# Calculated volume per atom, formation energy and shear modulus for crystals that contain indium

For this report, 17 crystals that contain indium were studied. Their volume per atom, formation energy and shear modulus, as calculated with PET-MAD-S 1.6+D3(BJ) in UPET, are shown in the table.

```
crystal       structure  volume per atom (Å³)  formation energy (eV/atom)  shear modulus (GPa)
In4SbAs2P            Cm                 28.78                       -0.30                   24
Al2Ga2InAs5         R3m                 23.58                       -0.47                   36
GaInS2               Pm                 23.65                       -0.79                   20
GaInHgTe4          Aem2                 33.20                       -0.38                   17
AlIn2As2P            Cm                 25.17                       -0.45                   32
AlGa4InAs6         P3m1                 23.40                       -0.43                   37
Sc5InN6            C2/m                 11.36                       -1.92                  151
Y3Sc2InN6            Pm                 13.11                       -1.78                  115
Ga3In3Te2Se4         Cm                 28.83                       -0.59                   16
Ga3In2As5            C2                 24.55                       -0.40                   35
In4SbP3            Amm2                 27.45                       -0.27                   26
GaIn5Sb4P2           Cm                 30.17                       -0.22                   24
Sc2InN3            Immm                 11.63                       -1.53                  132
In5SbAs4          I-4m2                 29.18                       -0.32                   23
Al3GaIn4Sb8       I-4m2                 31.55                       -0.20                   23
GaInHgTe4          Ama2                 33.47                       -0.36                   15
Al2In2BAs5           Cm                 22.42                       -0.28                   40
```

Crystals with a larger volume per atom mostly have a lower shear modulus, although this is a tendency and not a strict rule. In4SbAs2P departs from this tendency: its volume per atom is larger than that of GaInS2 (28.78 Å³ against 23.65 Å³), yet its shear modulus is higher (24 GPa against 20 GPa).